We compute the gap between filled and empty levels and change in volume per atom of 10 germanium-doped crystals that contain oxygen with r2SCAN, using the unnamed plane-wave code, and collect the results in the table below.

```
crystal,crystal structure,defect,gap between filled and empty levels (eV),change in volume (%)
Y2Si2O7,P2_1/m,"Ge-doped, cell of 44 atoms",5.578,0.9
SiO2,I-42d,"Ge-doped, cell of 24 atoms",1.429,3.8
Bi2S3O12,C2/c,"Ge-doped, cell of 34 atoms",1.289,-0.9
Cd2SnO4,Pbam,"Ge-doped, cell of 28 atoms",1.165,-2.4
Ta2O5,C2/c,"Ge-doped, cell of 28 atoms",0.730,-1.6
TiO2,P4_2/mnm,"Ge-doped, cell of 48 atoms",0.000,3.5
GaCuO2,Pna2_1,"Ge-doped, cell of 32 atoms",0.000,0.4
MgAlInO4,R3m,"Ge-doped, cell of 28 atoms",0.000,2.5
Ba3BPO3,P6_3/mmc,"Ge-doped, cell of 48 atoms",0.000,0.5
AlGaO3,R32,"Ge-doped, cell of 40 atoms",0.000,2.1
```

The change in volume per atom and the gap between filled and empty levels show no clear relation in this table.